## Values of surface energy and mean nearest-neighbour distance for films with (100) faces that contain oxygen

The following 15 films with (100) faces that contain oxygen are shown with surface energy and mean nearest-neighbour distance. The calculations used MACE-MPA-0 and were run in MACE.

```
crystal         crystal structure    film  surface energy (J/m²)  mean nearest-neighbour distance (Å)
LaAgSO(100)                P4/nmm   8.1 Å                    0.8                                2.402
LiInO2(100)              I4_1/amd  10.8 Å                    0.7                                2.177
BaSrZr2O6(100)              I-42m   8.7 Å                    1.0                                2.168
GdScO3(100)                  Pnma   8.7 Å                    1.2                                2.095
Li2NiAuO4(100)              I-4m2   6.5 Å                    0.4                                2.054
HfO2(100)                  Pca2_1   7.9 Å                    1.0                                2.007
Sr2CoReO6(100)               I4/m   8.4 Å                    0.9                                1.992
IrO2(100)                  rutile   6.8 Å                    1.7                                1.967
CaMnO3(100)                  Pnma   5.4 Å                    0.9                                1.945
NbO2(100)                    C2/m   6.1 Å                    1.0                                1.930
MgTiO3(100)                  C2/m  12.7 Å                    0.2                                1.876
ThGeO4(100)              I4_1/amd  10.9 Å                    0.8                                1.868
TiO2(100)                P4_2/mnm   9.2 Å                    0.6                                1.857
SnSiO4(100)                Pmn2_1   8.9 Å                    1.1                                1.828
SiGeO4(100)               P-42_1m   8.7 Å                    1.0                                1.783
```

The surface energy does not follow the mean nearest-neighbour distance in any clear way. For mean nearest-neighbour distance, IrO2(100) and CaMnO3(100) are close, at 1.967 Å and 1.945 Å. For surface energy they are far apart, at 1.7 J/m² and 0.9 J/m². LaAgSO(100) has the largest mean nearest-neighbour distance in the table, 2.402 Å. SiGeO4(100) has the smallest mean nearest-neighbour distance, 1.783 Å.